Table of density and mean nearest-neighbour distance for crystals that contain lead

The table lists density and mean nearest-neighbour distance for 9 crystals that contain lead, calculated with PET-OMat-S in UPET. Mean atomic masses follow from the formulas, not from the calculations.

| crystal | structure | density (g/cm³) | mean nearest-neighbour distance (Å) | mean atomic mass (u) |
|---|---|---|---|---|
| VPb2BiO6 | P4/mmm | 8.7 | 2.15 | 77 |
| Pb6Se5S | C2/m | 7.8 | 3.06 | 139 |
| Zn3Ag3Pb2 | Pmm2 | 9.3 | 2.83 | 117 |
| LiPbN | P4_2/mmc | 7.2 | 2.16 | 76 |
| HgPb4Se5 | I4/mmm | 8.2 | 3.01 | 142 |
| Sr2PbO4 | Pbam | 6.5 | 2.32 | 64 |
| Cd2SnPb2Te5 | R3m | 7.2 | 3.15 | 140 |
| LaAl2PbO6 | R32 | 7.4 | 2.03 | 50 |
| SnPbBiSb | R3m | 7.4 | 3.09 | 164 |

In most cases a crystal with a larger mean nearest-neighbour distance also has a higher mean atomic mass. Sr2PbO4 is an exception: its mean nearest-neighbour distance is larger than that of VPb2BiO6 (2.32 Å against 2.15 Å), yet its mean atomic mass is lower (64 u against 77 u).